**Crystals of space group Cm and their density and bulk modulus**

For 21 crystals of space group Cm, the density and bulk modulus were calculated with PBE+D3(BJ). The program used was the unnamed code. The table below shows the results.

| crystal | density (g/cm³) | bulk modulus (GPa) |
|---|---|---|
| P4Se5S | 4.4 | 30.1 |
| Bi2I5Br | 5.7 | 10.7 |
| Nb2Br5Cl3 | 4.2 | 15.9 |
| Zr3Se5S | 5.4 | 36.8 |
| Sn4Se5S3 | 5.5 | 34.4 |
| Al2GaIn3Se6 | 5.5 | 28.6 |
| ZrHf2Se2S4 | 6.0 | 37.6 |
| Hf3Se5S | 7.4 | 36.3 |
| Ta2Br5Cl3 | 5.3 | 16.4 |
| P4SeS5 | 3.2 | 28.7 |
| Mg2ZnSi3N6 | 3.7 | 164.6 |
| In6Te2Se3S | 5.4 | 25.4 |
| TaBiS4 | 6.4 | 37.4 |
| AlGaIn2TeSe3 | 5.1 | 27.5 |
| SiGe5AsP5 | 4.3 | 42.7 |
| MgSn3O4 | 5.8 | 36.0 |
| WMo3S8 | 5.8 | 62.3 |
| MgZn2Si3N6 | 4.2 | 171.6 |
| TaWS4 | 7.6 | 61.7 |
| Al3Tl3TeSe5 | 5.9 | 25.5 |
| In4TeSe2S | 5.4 | 26.2 |

The bulk modulus is highest for MgZn2Si3N6, at 171.6 GPa, and lowest for Bi2I5Br, at 10.7 GPa. In this table, the density and the bulk modulus show no clear relation. Averaged over the 3 crystals that contain silicon, the bulk modulus is 126.3 GPa. Averaged over the rest, it is 32.1 GPa.